## Calculated densities of states near the Fermi level for crystals of space group R-3m

Using VASP, the densities of states near the Fermi level of the 7 crystals of space group R-3m collected in this table were computed with rev-vdW-DF2. For every crystal, the structure entering these calculations had first been relaxed with PBE. Mean atomic masses were obtained from the formulas and are not outputs of the calculations.

<table>
<tr><th>crystal</th><th>mean atomic mass (u)</th><th>DOS within 0.2 eV of the Fermi level (states/eV per atom)</th></tr>
<tr><td>Ca2N</td><td>31.39</td><td>0.31</td></tr>
<tr><td>NiCu5</td><td>62.74</td><td>0.51</td></tr>
<tr><td>Sr2N</td><td>63.08</td><td>0.34</td></tr>
<tr><td>Cu5Ir</td><td>84.99</td><td>0.61</td></tr>
<tr><td>Ba2N</td><td>96.22</td><td>0.62</td></tr>
<tr><td>Hg2SeS</td><td>128.05</td><td>0.52</td></tr>
<tr><td>GaPb6Bi</td><td>190.24</td><td>0.63</td></tr>
</table>

The lowest density of states near the Fermi level is found for Ca2N (0.31 states/eV per atom), the highest density of states near the Fermi level for GaPb6Bi (0.63 states/eV per atom). In most cases, a higher mean atomic mass goes together with a higher density of states near the Fermi level. One deviation concerns Sr2N and NiCu5, where the mean atomic mass is higher for Sr2N (63.08 u, compared with 62.74 u for NiCu5) but the density of states near the Fermi level of Sr2N (0.34 states/eV per atom) is lower than that of NiCu5 (0.51 states/eV per atom). A similar mean atomic mass does not guarantee a similar density of states near the Fermi level: NiCu5 and Sr2N have 62.74 u and 63.08 u, respectively, but 0.51 states/eV per atom and 0.34 states/eV per atom.